**Crystals of space group P4/mmm: density, lattice parameter a and elastic constant C33**

For this exercise I calculated the density, lattice parameter a and elastic constant C33 of 6 crystals of space group P4/mmm with rVV10, running VASP 6.6.1, and collected the results in the table below. I did not calculate the mean atomic mass. It comes directly from the chemical formula.

| crystal | density (g/cm³) | a (Å) | C33 (GPa) | mean atomic mass (u) |
|---|---|---|---|---|
| CdPbS2 | 6.516 | 4.106 | 124 | 95.93 |
| GeSnTe2 | 5.907 | 4.460 | 122 | 111.63 |
| GeSnSe2 | 5.497 | 4.210 | 132 | 87.32 |
| CdSnS2 | 5.262 | 4.040 | 122 | 73.81 |
| GeSnS2 | 4.532 | 4.044 | 139 | 63.86 |
| Mg3BN3 | 2.734 | 3.105 | 267 | 17.96 |

Moving one element down its group gives GeSnS2 139 GPa, GeSnSe2 132 GPa, GeSnTe2 122 GPa. The elastic constant C33 decreases throughout. I see a tendency for elastic constant C33 and mean atomic mass to move in opposite directions, with some exceptions. Among the exceptions I count CdPbS2 and CdSnS2. Here the crystal with the higher elastic constant C33, CdPbS2 (124 GPa against 122 GPa), has the higher mean atomic mass (95.93 u against 73.81 u).